### Defect formation energy and outward shift of the neighbours of strontium vacancies

For 21 strontium vacancies, the table gives the defect formation energy and outward shift of the neighbours as calculated with r2SCAN using the unnamed code.

\begin{tabular}{lrrrr}
\hline
crystal & crystal structure & defect & defect formation energy (eV) & mean outward shift of neighbours (Å) \\
\hline
SrCu2Sb2 & P4/nmm & Sr vacancy, cell of 29 atoms & 3.6 & -0.021 \\
Sr4AlMoO8 & Cmmm & Sr vacancy (site 1 of 2), cell of 27 atoms & 4.5 & 0.094 \\
Sr2AlMoO6 & Fm-3m & Sr vacancy, cell of 39 atoms & 4.7 & 0.047 \\
SrNi2Ge & P6\_3/mmc & Sr vacancy, cell of 31 atoms & 2.8 & 0.000 \\
SrAu5 & P6/mmm & Sr vacancy, cell of 53 atoms & 0.3 & -0.029 \\
SrAlGe & P-6m2 & Sr vacancy, cell of 23 atoms & 2.6 & -0.155 \\
Sr2ZrTiO6 & I4/m & Sr vacancy, cell of 39 atoms & 9.6 & 0.117 \\
Sr2TiO4 & Immm & Sr vacancy, −0.75\% biaxial strain in the (100) plane, cell of 34 atoms & 9.0 & 0.121 \\
Sr3GeO5 & P-43m & Sr vacancy, cell of 35 atoms & 7.8 & 0.245 \\
Sr3Ir2O7 & Ccce & Sr vacancy (8-fold site), cell of 47 atoms & 6.7 & 0.094 \\
SrCl2 & fluorite & Sr vacancy, cell of 23 atoms & 11.1 & 0.085 \\
SrTa2O6 & P4/mmm & Sr vacancy, cell of 35 atoms & 10.1 & 0.070 \\
SrHfO3 & Pnma & Sr vacancy, cell of 39 atoms & 9.8 & 0.192 \\
Sr2As & I4/mmm & Sr vacancy (8-fold site), cell of 29 atoms & -1.9 & -0.136 \\
SrMoO4 & I4\_1/a & Sr vacancy, cell of 23 atoms & 11.9 & 0.112 \\
SrSe & rock salt & Sr vacancy, cell of 31 atoms & 2.8 & 0.084 \\
SrPt3P & P4/nmm & Sr vacancy, cell of 29 atoms & 3.9 & -0.074 \\
Ba2SrSi6 & P-1 & Sr vacancy, cell of 35 atoms & 2.6 & 0.001 \\
SrCaF4 & P4/mmm & Sr vacancy, cell of 47 atoms & 15.0 & 0.094 \\
SrCd2Sb2 & P-3m1 & Sr vacancy, cell of 44 atoms & 3.9 & -0.068 \\
SrCu4As2 & R-3m & Sr vacancy, cell of 27 atoms & 2.9 & -0.019 \\
\hline
\end{tabular}

Where the outward shift of the neighbours is larger, the defect formation energy is usually higher as well. The Sr vacancy in Sr3GeO5 has a larger outward shift of the neighbours than the Sr vacancy in SrCaF4 (0.245 Å against 0.094 Å). Its defect formation energy, at 7.8 eV, is nevertheless lower than the 15.0 eV of the Sr vacancy in SrCaF4. A further exception: the Sr vacancy in Ba2SrSi6 has a larger outward shift of the neighbours than the Sr vacancy in SrPt3P (0.001 Å against -0.074 Å), while the defect formation energy of the Sr vacancy in Ba2SrSi6 (2.6 eV) is lower than that of the Sr vacancy in SrPt3P (3.9 eV). Crystals that contain oxygen, 9 in number, average 0.121 Å in outward shift of the neighbours. The remaining ones average -0.020 Å.